Calculated minimum direct gap, electron affinity and ionisation energy for 8 films that contain oxygen (PBEsol, GPAW). Structures were relaxed beforehand with PBE.

| crystal | crystal structure | film | minimum direct gap (eV) | electron affinity (eV) | ionisation energy (eV) |
|---|---|---|---|---|---|
| CsClO3(100) | Pmn2_1 | 6.6 Å | 5.40 | 1.05 | 6.295 |
| BaO(110) | rock salt | 11.9 Å | 1.88 | 1.07 | 2.752 |
| Al2O3(0001) | R-3c | 6.6 Å | 4.93 | 2.07 | 6.998 |
| AlGaO3(0001) | R-3 | 4.5 Å | 2.69 | 3.20 | 5.888 |
| Bi2SeO2(101) | I4/mmm | 3.7 Å | 1.75 | 3.39 | 4.944 |
| ZrO2(100) | – | 7 Å, O at the surface | 3.56 | 4.02 | 7.452 |
| TiO2(001) | P4_2/mnm | 7.4 Å | 1.58 | 4.22 | 5.721 |
| CdO(110) | zinc blende | 9.1 Å | 0.56 | 5.16 | 5.723 |

There is a general tendency here for a larger electron affinity to go with a smaller minimum direct gap. Against the trend, ZrO2(100) has a minimum direct gap of 3.56 eV, larger than the 1.88 eV of BaO(110), even though its electron affinity of 4.02 eV is larger than the 1.07 eV of BaO(110).